A computational survey of minimum direct gaps in crystals of three elements

Using VASP 6.6.1 at the G0W0@r2SCAN level, I obtained the minimum direct gaps for 15 crystals of three elements, as tabulated below. Before these calculations, I relaxed the crystal structures with a different method, PBEsol. The mean atomic mass is taken from the formula of each crystal and does not come from the computations.

| crystal | minimum direct gap (eV) | mean atomic mass (u) |
|---|---|---|
| YIn3C3 (P6_3/mmc) | 0.95 | 67 |
| ScIn3C3 (P6_3/mmc) | 0.99 | 61 |
| LiTaS3 (R3c) | 1.30 | 57 |
| InBN2 (P3m1) | 1.76 | 38 |
| Ga2HgSe2 (C2/m) | 2.28 | 100 |
| LiPbBr3 (cubic perovskite) | 2.83 | 91 |
| ScNbO4 (Cmmm) | 3.71 | 34 |
| Cs2PtCl6 (Fm-3m) | 4.55 | 75 |
| GaBN2 (P3m1) | 4.98 | 27 |
| Si3Ge3N8 (R3) | 5.11 | 30 |
| Ca2MgS3 (Immm) | 5.20 | 33 |
| NaHS (Pmc2_1) | 5.82 | 19 |
| KHS (Pmc2_1) | 5.85 | 24 |
| LiHS (Pmc2_1) | 6.13 | 13 |
| Si3SnO8 (Cmmm) | 6.18 | 28 |

As a rule, though not without exceptions, the crystals with a larger minimum direct gap are those whose mean atomic mass is lower. Compare Cs2PtCl6 and InBN2. The minimum direct gap of Cs2PtCl6 is larger (4.55 eV against 1.76 eV), but its mean atomic mass is higher (75 u against 38 u), contrary to the tendency. At the upper end of the minimum direct gap values lies Si3SnO8 with 6.18 eV. At the lower end lies YIn3C3 with 0.95 eV. Averaged over the 3 crystals that contain indium, the minimum direct gap is 1.23 eV. The remaining crystals average 4.50 eV. The minimum direct gap neither rises nor falls steadily in the series LiHS 6.13 eV, NaHS 5.82 eV, KHS 5.85 eV.